**Calculated band gaps for crystals of three elements**

For this comparison I took 9 crystals of three elements and calculated their band gaps with PBE0@PBE, using GPAW. Before these calculations, I had relaxed the crystal structures with r2SCAN. The mean atomic mass is not a result of the calculations. I read it off the formula.

| crystal | structure | band gap (eV) | mean atomic mass (u) |
|---|---|---|---|
| Zr3HfO8 | P-4m2 | 6.900 | 48.3 |
| Hf3SiO8 | Immm | 5.359 | 57.6 |
| SiGe3O8 | P2 | 5.268 | 31.2 |
| TaAgO3 | R-3c | 4.555 | 67.4 |
| Al2CdS4 | spinel | 4.224 | 42.1 |
| Ba3Sn2O7 | I4/mmm | 4.222 | 63.5 |
| Ca4Bi2O | I4/mmm | 2.263 | 84.9 |
| K4CdP2 | R-3m | 2.117 | 47.2 |
| B3As2N | Imm2 | 1.632 | 32.7 |

I looked for a link between the band gap and the mean atomic mass in these crystals and did not find a clear one. On average, the band gap is 4.761 eV for the 6 crystals that contain oxygen and 2.658 eV for the rest. If I sort the table by band gap, Zr3HfO8 comes out on top at 6.900 eV and B3As2N at the bottom at 1.632 eV. I find Hf3SiO8 and SiGe3O8 close in band gap (5.359 eV and 5.268 eV) but well apart in mean atomic mass (57.6 u and 31.2 u).